# Computed density and mean nearest-neighbour distance for a set of crystals of space group R32 that contain selenium

The table below collects the density and mean nearest-neighbour distance for 9 crystals of space group R32 that contain selenium. Every value comes from a MACE-MPA-0 calculation carried out in MACE 0.3.16.

```
crystal     density (g/cm³)  mean nearest-neighbour distance (Å)
Sc2PbB2Se7            3.481                               2.1764
Pd3Se2                8.152                               2.5539
Pt6TeSe5             11.675                               2.5919
NaLiNb2Se6            4.726                               2.6075
GaInSe3               5.755                               2.6293
Zn6TeSe5              6.247                               2.6303
YAlSe3                4.695                               2.6524
Mn6TeSe5              5.698                               2.6799
SrGeSe3               4.659                               2.7109
```

There is no evident connection between the density and the mean nearest-neighbour distance of the crystals listed here. The mean nearest-neighbour distance is largest for SrGeSe3, with 2.7109 Å, and smallest for Sc2PbB2Se7, with 2.1764 Å.